Computed values for crystals that contain molybdenum: density and volume per atom

Below, the density and volume per atom of 9 crystals that contain molybdenum are shown. These values were obtained from PBE calculations in the unnamed code.

| crystal | structure | density (g/cm³) | volume per atom (Å³) |
|---|---|---|---|
| MoSb3 | Cu3Au type | 8.3 | 23.20 |
| NbMo2S6 | P-6m2 | 3.9 | 22.75 |
| Mo2Sb | P6/mmm | 9.4 | 18.56 |
| NiMoSi3 | P6/mmm | 4.3 | 18.30 |
| Mo3Si | Im-3m | 7.7 | 17.10 |
| PtMoGe4 | P2_1/m | 9.4 | 17.05 |
| TiMoGe4 | Cmmm | 7.6 | 15.77 |
| LiMo3 | I4/mmm | 8.2 | 14.97 |
| MoH3 | P6/mmm | 7.0 | 5.91 |

The volume per atom ranges from 5.91 Å³ for MoH3 to 23.20 Å³ for MoSb3. A clear link between density and volume per atom is not seen here.

To obtain the density, the mean atomic mass is divided by the volume per atom. In units of u and Å³, this quotient is multiplied by 1.6605, and the density is then given in g/cm³. Nearly equal density does not mean equal volume per atom here. MoSb3 has 8.3 g/cm³ and 23.20 Å³. LiMo3 has 8.2 g/cm³ and 14.97 Å³.